Calculated outward shift of the neighbours and maximum gap near the Fermi level for 19 selenium vacancies are given in the table. The calculations used r2SCAN as implemented in the unnamed code.

\begin{tabular}{lrrrr}
\hline
crystal & crystal structure & defect & mean outward shift of neighbours (Å) & max. gap near the Fermi level (eV) \\
\hline
Zn4SeS3 & Amm2 & Se vacancy, cell of 47 atoms & -0.235 & 2.32 \\
Mg2SnPbSe4 & Pmm2 & Se vacancy (site 2 of 4), cell of 31 atoms & -0.056 & 0.59 \\
ZnCd2Se2S & I-4m2 & Se vacancy, cell of 29 atoms & -0.085 & 1.63 \\
SnPb6Se6S & R3m & Se vacancy (site 2 of 6), cell of 41 atoms & -0.114 & 0.38 \\
Cd6TeSe2S3 & Cm & Se vacancy (site 2 of 2), cell of 35 atoms & -0.246 & 1.38 \\
Sn3Se5S & – & Se vacancy (site 2 of 5), sheet, cell of 26 atoms & 0.191 & 1.03 \\
Zn3Hg2Se5 & R3m & Se vacancy (site 2 of 5), cell of 29 atoms & -0.416 & 0.59 \\
VSeO4 & P2\_1/c & Se vacancy, cell of 47 atoms & 0.128 & 0.98 \\
GaInSe2 & – & Se vacancy (next to 1 Ga and 2 In), sheet, cell of 47 atoms & -0.104 & 1.70 \\
MgZn4Se4S & R3m & Se vacancy (site 1 of 4), cell of 29 atoms & -0.345 & 1.76 \\
InCuSe2 & I-42d & Se vacancy, cell of 31 atoms & 0.075 & 0.42 \\
GaCuHg2Se4 & I-42m & Se vacancy, cell of 31 atoms & -0.171 & 0.49 \\
MgCdSe2 & R3m & Se vacancy (next to 3 Cd and 1 Mg), cell of 27 atoms & -0.328 & 2.10 \\
Sc2SeO2 & I4/mmm & Se vacancy, cell of 44 atoms & -0.089 & 1.55 \\
Hf3SnSe2S6 & – & Se vacancy, sheet, cell of 35 atoms & 0.187 & 0.86 \\
Zn2InCuSe4 & I-42m & Se vacancy, cell of 31 atoms & 0.024 & 0.99 \\
SrAgBiSe3 & P2\_1/m & Se vacancy (next to 1 Ag, 2 Bi and 3 Sr), cell of 23 atoms & -0.107 & 1.37 \\
Cd3Hg2Se2S3 & R3m & Se vacancy (next to 4 Cd), cell of 39 atoms & -0.301 & 0.49 \\
MgZn6Te2Se5 & R3m & Se vacancy (site 5 of 5), cell of 41 atoms & -0.265 & 0.67 \\
\hline
\end{tabular}

The Se vacancy in SnPb6Se6S shows the smallest maximum gap near the Fermi level (0.38 eV), and the Se vacancy in Zn4SeS3 the largest (2.32 eV). The outward shift of the neighbours and the maximum gap near the Fermi level vary largely independently of each other in these data. For the 3 crystals that contain mercury, the maximum gap near the Fermi level averages 0.52 eV. The remaining crystals average 1.23 eV.